The table that follows reports the minimum direct gap and effective electron mass of 17 crystals that contain tin, each calculated with r2SCAN in VASP 6.6.1. The calculations start from structures that had already been relaxed with PBE.

<table>
<tr><th>crystal</th><th>structure</th><th>minimum direct gap (eV)</th><th>electron mass (mₑ)</th></tr>
<tr><td>SiGeSn2O8</td><td>Pm</td><td>1.8</td><td>0.244</td></tr>
<tr><td>Si2GeSnO8</td><td>Pmmm</td><td>2.5</td><td>0.308</td></tr>
<tr><td>Si2Ge3SnN8</td><td>Pm</td><td>2.6</td><td>0.302</td></tr>
<tr><td>BaSnO3</td><td>cubic perovskite</td><td>1.5</td><td>0.163</td></tr>
<tr><td>Si3SnS8</td><td>C2</td><td>2.7</td><td>0.642</td></tr>
<tr><td>Mg2SiSnN4</td><td>I-4</td><td>2.8</td><td>0.269</td></tr>
<tr><td>Sc2SnPbO6</td><td>R3</td><td>2.8</td><td>0.810</td></tr>
<tr><td>Na4SnS4</td><td>P-42_1c</td><td>2.6</td><td>0.362</td></tr>
<tr><td>SnSiO4</td><td>Ima2</td><td>2.9</td><td>0.746</td></tr>
<tr><td>Sr2TiSnO6</td><td>I4/m</td><td>3.3</td><td>0.609</td></tr>
<tr><td>SnSiO4</td><td>F-43m</td><td>3.5</td><td>0.491</td></tr>
<tr><td>Ti2SnO6</td><td>C222</td><td>3.9</td><td>1.587</td></tr>
<tr><td>Ge2SnTe2Se</td><td>P3m1</td><td>0.7</td><td>0.249</td></tr>
<tr><td>SiGeSnO6</td><td>P2</td><td>3.4</td><td>0.482</td></tr>
<tr><td>SnAs2S4</td><td>Pnma</td><td>0.9</td><td>0.275</td></tr>
<tr><td>SnSiO4</td><td>I4_1md</td><td>2.8</td><td>0.283</td></tr>
<tr><td>Sr2HfSnO6</td><td>I4/m</td><td>4.6</td><td>0.396</td></tr>
</table>

Of all the entries, Ti2SnO6 reaches the largest effective electron mass, 1.587 mₑ, whereas BaSnO3 shows the smallest, 0.163 mₑ. Crystals with a larger effective electron mass tend to have a larger minimum direct gap as well. An exception is Sc2SnPbO6: its effective electron mass is larger than that of Sr2HfSnO6 (0.810 mₑ against 0.396 mₑ), yet its minimum direct gap is smaller (2.8 eV against 4.6 eV).